## The band gap and lattice parameter c of crystals of space group Immm that contain palladium

For 6 crystals of space group Immm that contain palladium, the table shows the band gap and lattice parameter c. These were obtained from PBEsol calculations in SIESTA 5.4.2.

| crystal | band gap (eV) | c (Å) |
|---|---|---|
| K2PdO2 | 1.3 | 10.1756 |
| Au2Pd3 | 0.0 | 14.0897 |
| Li2PdSe2 | 0.2 | 11.3422 |
| NiPd2Si6 | 0.0 | 11.7396 |
| Li2PdO2 | 1.1 | 9.0639 |
| Pd3Pt2 | 0.0 | 13.6981 |

Most crystals with a larger lattice parameter c have a smaller band gap. The rule is not strict. Compare K2PdO2 with Li2PdO2. The lattice parameter c is larger for K2PdO2 (10.1756 Å) than for Li2PdO2 (9.0639 Å). Still, the band gap of K2PdO2 is larger, at 1.3 eV against 1.1 eV. The lattice parameter c ranges from 9.0639 Å for Li2PdO2 to 14.0897 Å for Au2Pd3.